For this exercise I calculated the distance to the site's neighbours and change in volume per atom of 8 point defects in crystals that contain germanium with PBEsol, running VASP 6.6.1, and collected the results in the table below.

```
crystal      crystal structure                                               defect  mean distance to neighbours (Å)  change in volume (%)
Mg6SiGe2                  Immm                                               25% Sb                           2.9128                 3.102
MoSiGe                    I4mm                           Bi-doped, cell of 27 atoms                           2.7721                 3.814
Si3Ge2SnN8                  Pm                                              4.17% C                           1.8257                 0.988
Si3Ge                       Cm                                               25% As                           2.4184                -0.213
GeSn3Te4                    Cm  12.5% As, +1.2% biaxial strain in the (10-10) plane                           2.9727                -2.604
Si5Ge6Sn                  P3m1                           As-doped, cell of 48 atoms                           2.4549                 0.191
Pd2Pt2Si3Ge                 Pm                                             8.33% Ga                           2.6556                 0.283
Si11Ge3                   Imm2                                              9.09% B                           2.1235                -6.091
```

In this table, distance to the site's neighbours and change in volume per atom are not related in any clear way. No crystal in the table has a change in volume per atom above that of Bi-doped MoSiGe (3.814 %) or below that of Si11Ge3 with 9.09% B (-6.091 %).